# Crystals of three elements: minimum direct gaps

For 16 crystals of three elements I calculated the minimum direct gaps with optB86b-vdW, using VASP 6.6.1, and collected the results below. All structures come from an earlier relaxation with r2SCAN. Mean atomic mass is listed for reference. It follows from the formula.

| crystal | structure | minimum direct gap (eV) | mean atomic mass (u) |
|---|---|---|---|
| Ge2SnSe3 | Cm | 0.4 | 83 |
| Pb3Se2S | P-3m1 | 0.4 | 135 |
| Ge2SnS3 | Cm | 0.4 | 60 |
| Ge2SnTe3 | Cm | 0.5 | 108 |
| Cd2SeS | P3m1 | 0.6 | 84 |
| LiNbS3 | R3c | 1.1 | 39 |
| In2TeS2 | I4_1md | 1.6 | 84 |
| NaInS2 | I-42d | 2.0 | 50 |
| Ga3AlN4 | Pm | 2.5 | 37 |
| Si5SnC6 | Cm | 2.6 | 28 |
| MoPbO4 | I4_1/a | 2.8 | 61 |
| GaHO2 | Pmn2_1 | 3.4 | 26 |
| Sr2Nb2O7 | C2/m | 4.3 | 43 |
| Ca2Br3Cl | Pm | 4.5 | 59 |
| Si3GeO8 | P1 | 5.0 | 24 |
| HfSiO4 | I4_1/amd | 5.8 | 45 |

Averaged over the 5 crystals that contain oxygen, the minimum direct gap is 4.3 eV. For the rest it is 1.5 eV. There is a rough inverse trend. A larger minimum direct gap usually comes with a lower mean atomic mass. This does not hold for MoPbO4 and LiNbS3, though: the minimum direct gap of MoPbO4 is larger (2.8 eV compared with 1.1 eV), yet its mean atomic mass is higher than that of LiNbS3 (61 u compared with 39 u).